For 18 crystals of three elements the table gives minimum direct gaps. The numbers were calculated with HSE03, run in VASP. The crystal structures were relaxed beforehand with PBEsol, a different method from the one used here. The mean atomic mass column comes from the formula alone, not from the calculations.

| crystal | structure | minimum direct gap (eV) | mean atomic mass (u) |
|---|---|---|---|
| ZnSiO3 | Pnma | 5.5 | 28.3 |
| ZnSiO3 | Ibam | 5.2 | 28.3 |
| NbAlO4 | Pnc2 | 4.6 | 30.6 |
| GaAlN2 | P3m1 | 3.9 | 31.2 |
| InBN2 | R3m | 1.7 | 38.4 |
| GaCuO2 | R-3m | 3.5 | 41.3 |
| Si4GeSn | Imm2 | 0.7 | 50.6 |
| GaAgO2 | P6_3/mmc | 3.2 | 52.4 |
| InCuO2 | P6_3/mmc | 2.4 | 52.6 |
| Y2InN3 | Immm | 2.6 | 55.8 |
| GaAl3As4 | Amm2 | 1.8 | 56.3 |
| Ga4As3P | P-43m | 1.5 | 66.8 |
| GaInAs2 | P-4m2 | 0.6 | 83.6 |
| Ga4Sb3P | P-4m2 | 0.7 | 84.4 |
| MgZnTe2 | P3m1 | 2.0 | 86.2 |
| Cd4Se3S | P3m1 | 1.5 | 89.8 |
| HfPdSi | half-Heusler | 1.9 | 104.3 |
| Pb3Te2Se | P-6m2 | 0.8 | 159.3 |

Crystals with a higher mean atomic mass tend to have a smaller minimum direct gap, though not in every case. Compare MgZnTe2 and Si4GeSn. The mean atomic mass of MgZnTe2 is higher (86.2 u against 50.6 u), but its minimum direct gap is larger (2.0 eV against 0.7 eV).